Calculated elastic constant C33 and Young's modulus for crystals of space group R-3m

This page collects calculated elastic constant C33 and Young's modulus for 17 crystals of space group R-3m. The calculations used PET-OMat-S+D3(BJ) in UPET. Mean atomic masses were not calculated. They were taken from the formulas.

| crystal | mean atomic mass (u) | C33 (GPa) | Young's modulus (GPa) |
|---|---|---|---|
| SiGe5N8 | 35.9 | 566.3 | 439 |
| BP | 20.9 | 400.7 | 354 |
| ZrGe5N8 | 40.5 | 376.4 | 341 |
| TaVO4 | 49.3 | 333.6 | 310 |
| Mg3ZnO4 | 25.3 | 336.9 | 257 |
| BaNb2P2O11 | 35.1 | 96.4 | 123 |
| GaP | 50.3 | 178.9 | 119 |
| AlP | 29.0 | 168.0 | 107 |
| ScInCu2O4 | 43.9 | 347.7 | 106 |
| GaInCu2O4 | 47.0 | 384.2 | 102 |
| InP | 72.9 | 132.6 | 76 |
| PbBi6S10 | 104.8 | 44.7 | 51 |
| Sb2S3 | 67.9 | 44.2 | 51 |
| Bi2S3 | 102.8 | 39.1 | 49 |
| La2Se3 | 102.9 | 32.6 | 35 |
| MgGa2Se4 | 68.5 | 35.9 | 32 |
| Cs4MnAs2Cl12 | 61.1 | 33.3 | 25 |

SiGe5N8 has the highest elastic constant C33 here (566.3 GPa). La2Se3 has the lowest (32.6 GPa). On the whole, the Young's modulus is higher in crystals whose elastic constant C33 is higher. Compare GaInCu2O4 (elastic constant C33 384.2 GPa, Young's modulus 102 GPa) with TaVO4 (elastic constant C33 333.6 GPa, Young's modulus 310 GPa). Here the crystal with the higher elastic constant C33 has the lower Young's modulus.